# The volume per atom and electron–phonon coupling constant of crystals of space group Pm-3n

The table below lists the volume per atom and electron–phonon coupling constant of 6 crystals of space group Pm-3n. All values were calculated with PBEsol in the unnamed plane-wave code.

| crystal | volume per atom (Å³) | electron–phonon coupling λ |
|---|---|---|
| Zr3Au | 20.2 | 0.72 |
| Ta | 18.1 | 0.64 |
| Ti3Cu | 14.9 | 0.62 |
| AlCu3 | 12.1 | 0.35 |
| V3Ir | 13.2 | 0.33 |
| V3Co | 12.1 | 0.29 |

Crystals with a larger electron–phonon coupling constant mostly have a larger volume per atom as well. AlCu3 and V3Ir go against this. With 0.35, AlCu3 has the larger electron–phonon coupling constant (for V3Ir it is 0.33), but the volume per atom of AlCu3, 12.1 Å³, is smaller than that of V3Ir, 13.2 Å³. The largest electron–phonon coupling constant belongs to Zr3Au (0.72), and the smallest to V3Co (0.29).